The following table gives the net spin moments per atom of 9 crystals of three elements, as calculated with PBEsol in FLEUR MaX-R8.1. Structural relaxation had been carried out separately, with rev-vdW-DF2, prior to these calculations. Unlike the other columns, the mean atomic mass was derived from the formula of each crystal rather than calculated.

```
crystal,mean atomic mass (u),net moment per atom (μB)
Mn2Sb2O5 (P-3m1),48.2,1.11
CrSBr (Pmmn),54.7,1.00
MnBiO3 (R3m),62.4,0.80
CrTeSe (P3m1),86.2,0.78
MnBiO3 (cubic perovskite),62.4,0.74
CrPtSe4 (P-3m1),93.8,0.40
VPtSe4 (P-3m1),93.7,0.20
ReSnS4 (P3m1),72.2,0.13
ReMoS4 (P-6m2),68.4,0.00
```

A tendency was apparent for the net spin moment per atom to be smaller in crystals whose mean atomic mass was higher. A comparison of CrPtSe4 and ReMoS4 gave a contrary result: CrPtSe4 had a higher mean atomic mass (93.8 u, against 68.4 u for ReMoS4), but its net spin moment per atom was larger (0.40 μB, against 0.00 μB). A mean net spin moment per atom of 0.88 μB was found for the 3 crystals that contain oxygen, and one of 0.42 μB for the rest. Among these crystals, ReMoS4 had the smallest net spin moment per atom (0.00 μB) and Mn2Sb2O5 the largest (1.11 μB).